Results for crystals of three elements: bulk modulus and minimum optical phonon frequency

The table lists the bulk modulus and minimum optical phonon frequency of 14 crystals of three elements, calculated with r2SCAN+rVV10 in the unnamed plane-wave code.

| crystal | structure | bulk modulus (GPa) | min. optical phonon at Γ (cm⁻¹) |
|---|---|---|---|
| AlOs2Mo | Heusler | 303.4 | 182 |
| AlRu2Mo | Heusler | 267.7 | 153 |
| ScTaO4 | Pnc2 | 188.8 | 139 |
| ReTeS | R3m | 45.9 | 114 |
| Ca4P2O | I4/mmm | 68.5 | 110 |
| Ga2CCl2 | P-3m1 | 54.9 | 69 |
| Ca4Bi2O | I4/mmm | 51.3 | 63 |
| BaZn4Si3 | P4/mmm | 75.4 | 56 |
| PbSb2O6 | R3 | 58.8 | 45 |
| WMoO6 | Pmn2_1 | 69.4 | 41 |
| MoTeSe | P6_3mc | 45.4 | 25 |
| Al4Se3S | P3m1 | 32.2 | 21 |
| Ga2TeSe | P6_3mc | 28.8 | 17 |
| Sc4GeTe7 | P-3m1 | 32.0 | 16 |

The bulk modulus ranges from 28.8 GPa for Ga2TeSe to 303.4 GPa for AlOs2Mo. A higher minimum optical phonon frequency mostly goes with a higher bulk modulus. The trend does not hold for ReTeS compared with WMoO6. With a minimum optical phonon frequency of 114 cm⁻¹ against 41 cm⁻¹, ReTeS still has the lower bulk modulus, 45.9 GPa against 69.4 GPa. The mean bulk modulus is 201.1 GPa for the 3 crystals that contain aluminium and 65.4 GPa for all others.